Here you find calculated net spin moment per atom and formation energy for 6 crystals that contain cobalt. The method is PBEsol, and the program is GPAW 26.7.0. The column with mean atomic mass is not a result of the calculations. It follows directly from the formula.

```json
[
  {"crystal": "CoAgW4 (R-3m)", "net moment per atom (μB)": 0.07, "mean atomic mass (u)": 150.36, "formation energy (eV/atom)": 0.8014},
  {"crystal": "CoPt (NiAs type)", "net moment per atom (μB)": 1.10, "mean atomic mass (u)": 127.01, "formation energy (eV/atom)": -0.0044},
  {"crystal": "Fe6CoPd5 (P4/mmm)", "net moment per atom (μB)": 1.68, "mean atomic mass (u)": 77.18, "formation energy (eV/atom)": -0.0122},
  {"crystal": "Mn2FeCoNi2Pt2 (P4mm)", "net moment per atom (μB)": 1.68, "mean atomic mass (u)": 91.53, "formation energy (eV/atom)": -0.0276},
  {"crystal": "GaFe2Co3 (P4/mmm)", "net moment per atom (μB)": 1.60, "mean atomic mass (u)": 59.70, "formation energy (eV/atom)": -0.1360},
  {"crystal": "Al4CoNi2Rh (Fmm2)", "net moment per atom (μB)": 0.07, "mean atomic mass (u)": 48.39, "formation energy (eV/atom)": -0.7229}
]
```

Split the table into two groups. The 3 crystals that contain iron have a mean net spin moment per atom of 1.65 μB. The rest have a mean of 0.41 μB. In this table, net spin moment per atom and formation energy show no clear relation.